## Computed volume per atom and density for a set of crystals that contain calcium

In what follows, 19 crystals that contain calcium are compared by their volume per atom and density, all calculated with MACE-MPA-0 in MACE.

| crystal | structure | volume per atom (Å³) | density (g/cm³) |
|---|---|---|---|
| Ca5Ga2As6 | Pbam | 24.491 | 4.117 |
| CaNi2Ge2 | I4/mmm | 16.690 | 6.024 |
| CaMgO2 | Ama2 | 15.558 | 2.572 |
| CaNi2Si2 | I4/mmm | 15.496 | 4.579 |
| CaH2 | rutile | 15.457 | 1.507 |
| Ba4CaZr5O15 | Cmmm | 15.215 | 5.612 |
| RbCa2Nb3O10 | P4/mmm | 15.012 | 4.178 |
| CaZrTiPbO6 | P4mm | 13.790 | 5.809 |
| CaZn3O4 | R3m | 13.774 | 4.524 |
| Ca3SbPO8 | R3m | 13.578 | 3.772 |
| Ca2HfO4 | Pbam | 13.444 | 5.693 |
| Ca3ZnO4 | R-3m | 13.028 | 3.977 |
| CaTi2PbO6 | R3m | 12.484 | 5.839 |
| Ca2TiTaO6 | P4/mmm | 12.478 | 5.389 |
| CaLi4Ta4PbO14 | Cmmm | 12.309 | 6.873 |
| CaZrNb2O8 | C2 | 12.278 | 5.016 |
| Ca2FeSbO6 | P2_1/m | 12.125 | 4.845 |
| CaRuO3 | I4/mcm | 11.848 | 5.302 |
| CaBeO2 | I-42d | 10.448 | 3.222 |

With 24.491 Å³, Ca5Ga2As6 has the largest volume per atom in the table, and CaBeO2 has the smallest, at 10.448 Å³. Judging from this table, the volume per atom says little about the density.

The relation used here is simple: density is the mean atomic mass divided by the volume per atom, converted from u per Å³ to g/cm³ by a factor of 1.6605. For CaNi2Si2 and CaH2, the volume per atom is close (15.496 Å³ and 15.457 Å³), whereas the density is not (4.579 g/cm³ and 1.507 g/cm³).